Table of density, formation energy and volume per atom for crystals that contain phosphorus

For 13 crystals that contain phosphorus, we calculated the density, formation energy and volume per atom with PBEsol in Quantum ESPRESSO 7.5, and the results are listed in the table. Do not confuse the mean atomic mass with the calculated values. It is taken from the formula.

| crystal | structure | density (g/cm³) | formation energy (eV/atom) | mean atomic mass (u) | volume per atom (Å³) |
|---|---|---|---|---|---|
| Al7InP8 | R3m | 2.7 | -0.52 | 34 | 21.00 |
| Ca2ZnP2 | I4/mmm | 2.8 | -0.84 | 41 | 24.96 |
| Sr3PN | Pm-3m | 4.1 | -0.87 | 62 | 25.05 |
| Cu2P2O7 | C2/m | 4.1 | -1.64 | 27 | 11.08 |
| Li2GaPTe | P4/mmm | 4.1 | -0.47 | 48 | 19.56 |
| B4SbP3 | P-43m | 4.1 | -0.13 | 32 | 12.95 |
| GaB5As3P3 | P3m1 | 4.5 | -0.10 | 37 | 13.72 |
| GaIn3As2P2 | Pmm2 | 5.1 | -0.22 | 78 | 25.33 |
| In3BAs2P2 | Pmm2 | 5.2 | 0.00 | 71 | 22.54 |
| Ga3Sb2P | I-4m2 | 5.3 | -0.16 | 81 | 25.47 |
| Ga2In4As5P | C2 | 5.4 | -0.22 | 84 | 25.79 |
| MnFeP | P4/nmm | 7.0 | -0.59 | 47 | 11.24 |
| Au2As2P | C2/m | 9.1 | 0.05 | 115 | 20.89 |

The largest volume per atom in the table belongs to Ga2In4As5P, at 25.79 Å³, and the smallest to Cu2P2O7, at 11.08 Å³. In most cases, going to a crystal with a larger volume per atom also brings a higher mean atomic mass. A counterexample is Sr3PN, which has a larger volume per atom than Au2As2P (25.05 Å³ against 20.89 Å³) and still a mean atomic mass that is lower (62 u against 115 u).

Calculations of this kind do not show whether all of these crystals can be made. Some of them exist only on paper.